### Calculated lattice parameter a and density of states near the Fermi level of crystals of space group Immm that contain nitrogen

In the table, 13 crystals of space group Immm that contain nitrogen are listed together with their lattice parameter a and density of states near the Fermi level, obtained from r2SCAN calculations performed in VASP.

```
crystal      a (Å)  DOS within 0.2 eV of the Fermi level (states/eV per atom)
Hf2Ti3N5    3.0897                                                      0.372
Nb3CN2      3.1266                                                      0.342
Zr3V2N5     3.1679                                                      0.379
Ti2MoN3     2.9828                                                      0.423
Zr2Ti2NbN5  3.1263                                                      0.404
Ti3V2N5     2.9579                                                      0.633
Hf3AlN2     3.1725                                                      0.279
Zr4HfN5     3.2311                                                      0.307
ScTi2N3     3.0504                                                      0.349
HfV4N5      2.9898                                                      0.643
ZrTi4N5     3.0508                                                      0.416
Hf3V2N5     3.1393                                                      0.342
Zr2Hf2TiN5  3.1821                                                      0.329
```

- When the crystals are compared in pairs, the one with the larger lattice parameter a usually has the lower density of states near the Fermi level.
- This does not hold for Zr2Ti2NbN5 compared with ScTi2N3. With a larger lattice parameter a, 3.1263 Å versus 3.0504 Å, Zr2Ti2NbN5 nonetheless has a higher density of states near the Fermi level, 0.404 states/eV per atom versus 0.349 states/eV per atom.
- A further exception is found for Zr3V2N5 and Nb3CN2: Zr3V2N5 has the larger lattice parameter a (3.1679 Å against 3.1266 Å), yet its density of states near the Fermi level is higher than that of Nb3CN2 (0.379 states/eV per atom against 0.342 states/eV per atom).
- The 4 crystals that contain vanadium have a mean density of states near the Fermi level of 0.499 states/eV per atom, against 0.358 states/eV per atom for the rest.